This table brings together 12 crystals that contain nickel and reports their volume per atom, formation energy and net spin moment per atom, which we compute with PBE in VASP. The calculations play no part in the mean atomic mass, which the formula already gives.

<table>
<tr><th>crystal</th><th>volume per atom (Å³)</th><th>formation energy (eV/atom)</th><th>net moment per atom (μB)</th><th>mean atomic mass (u)</th></tr>
<tr><td>HfMnNi2O6 (R3)</td><td>10.27</td><td>−1.699</td><td>0.4</td><td>45</td></tr>
<tr><td>Co3Ni3Cu2 (R-3m)</td><td>11.25</td><td>0.155</td><td>0.8</td><td>60</td></tr>
<tr><td>YIn2Ni9 (P4/mbm)</td><td>13.61</td><td>−0.220</td><td>0.1</td><td>71</td></tr>
<tr><td>CrNiPdPt (Cmmm)</td><td>13.78</td><td>−0.004</td><td>0.6</td><td>103</td></tr>
<tr><td>Sc6Al16Co6Ni (Fm-3m)</td><td>15.16</td><td>−0.570</td><td>0.0</td><td>38</td></tr>
<tr><td>LaInCo3Ni2 (P6_3/mmc)</td><td>15.21</td><td>−0.161</td><td>0.6</td><td>78</td></tr>
<tr><td>Zr3Ni2Si3 (Cmcm)</td><td>15.70</td><td>−0.928</td><td>0.0</td><td>59</td></tr>
<tr><td>Zr2NiSiP (C2/m)</td><td>15.71</td><td>−1.071</td><td>0.0</td><td>60</td></tr>
<tr><td>Ba3Ni4Si16 (I4/mmm)</td><td>17.60</td><td>−0.264</td><td>0.0</td><td>48</td></tr>
<tr><td>Zr9Tl14CoNi6 (Fm-3m)</td><td>21.01</td><td>−0.073</td><td>0.0</td><td>136</td></tr>
<tr><td>La8Al3Ni (P6_3mc)</td><td>29.51</td><td>−0.259</td><td>0.0</td><td>104</td></tr>
<tr><td>K4NiAs2 (Cmcm)</td><td>32.80</td><td>−0.292</td><td>0.0</td><td>52</td></tr>
</table>

The mean atomic mass and the formation energy mostly rise together in this table. Compare La8Al3Ni with Co3Ni3Cu2: the mean atomic mass of La8Al3Ni, 104 u, exceeds that of Co3Ni3Cu2, 60 u, yet the formation energy of La8Al3Ni, −0.259 eV/atom, is lower than the 0.155 eV/atom of Co3Ni3Cu2.